# Computed mean nearest-neighbour distance and shear modulus for crystals of space group C2/m that contain oxygen

For 13 crystals of space group C2/m that contain oxygen, the mean nearest-neighbour distance and shear modulus were calculated with MACE-MPA-0 using MACE 0.3.16, and the results are given in the table. No calculation is required for the mean atomic mass, which is determined by the formula.

| crystal | mean nearest-neighbour distance (Å) | shear modulus (GPa) | mean atomic mass (u) |
|---|---|---|---|
| NaLiTi2O4 | 2.09 | 66.5 | 23.7 |
| Li3V2SbO6 | 2.08 | 36.2 | 28.4 |
| ScInSi2O7 | 1.73 | 65.5 | 29.8 |
| Li2GaInO4 | 2.07 | 55.4 | 32.8 |
| Y6TaNbO14 | 2.11 | 86.1 | 46.9 |
| Y2HfTiO7 | 1.97 | 36.6 | 46.9 |
| Sr2ZrSnO6 | 2.18 | 75.5 | 48.1 |
| Sr2HfPbO6 | 2.18 | 66.5 | 65.7 |
| Mg2CuHg3O6 | 2.05 | 29.5 | 67.5 |
| KHf2BiO6 | 2.10 | 35.2 | 70.1 |
| BaHfAg2O4 | 2.15 | 27.1 | 74.4 |
| In3Ag5O4 | 2.16 | 6.6 | 79.0 |
| Bi4TeSeO4 | 2.54 | 26.7 | 110.6 |

Across the table, a higher mean atomic mass mostly coincides with a lower shear modulus. One deviation is seen for Sr2ZrSnO6 compared with Li3V2SbO6: the mean atomic mass is higher for Sr2ZrSnO6 (48.1 u) than for Li3V2SbO6 (28.4 u), whereas the shear modulus of Sr2ZrSnO6 (75.5 GPa) is higher than that of Li3V2SbO6 (36.2 GPa). Calculations of this kind do not show whether all of these crystals can be made, and some of them exist only on paper.